For 9 crystals of three elements, the table reports the mean nearest-neighbour distance and refractive index at 589 nm. These are calculated values: VASP was used with SCAN throughout. Unlike the other columns, the mean atomic mass was not calculated but taken from the formula of each crystal.

| crystal | structure | mean nearest-neighbour distance (Å) | refractive index at 589 nm | mean atomic mass (u) |
|---|---|---|---|---|
| SiSnAs2 | I-42d | 2.50 | 3.97 | 74.16 |
| FeRuSi4 | P4/mmm | 2.35 | 3.94 | 44.88 |
| FeRuSi4 | Pmma | 2.32 | 3.92 | 44.88 |
| ZrVN2 | P4/mmm | 2.22 | 2.17 | 42.55 |
| Mg7CdSi4 | P-43m | 2.73 | 5.32 | 32.91 |
| Ca2GeO4 | I4/mmm | 1.99 | 1.96 | 30.97 |
| MgSiO3 | Cmcm | 1.84 | 1.76 | 20.08 |
| ScB3N4 | P-43m | 1.69 | 2.53 | 16.68 |
| ScB3N4 | Amm2 | 1.58 | 2.56 | 16.68 |

- Looking at the mean nearest-neighbour distance and the refractive index at 589 nm side by side, the two tend to rise together.
- Ca2GeO4 and ScB3N4 (Amm2) go against this tendency. The mean nearest-neighbour distance of Ca2GeO4 (1.99 Å) is larger than that of ScB3N4 (Amm2) (1.58 Å), yet its refractive index at 589 nm (1.96) is lower than the refractive index at 589 nm of ScB3N4 (Amm2) (2.56).
- If the table is split into the 5 crystals that contain silicon and the rest, the mean refractive index at 589 nm is 3.78 for the first group and 2.30 for the second.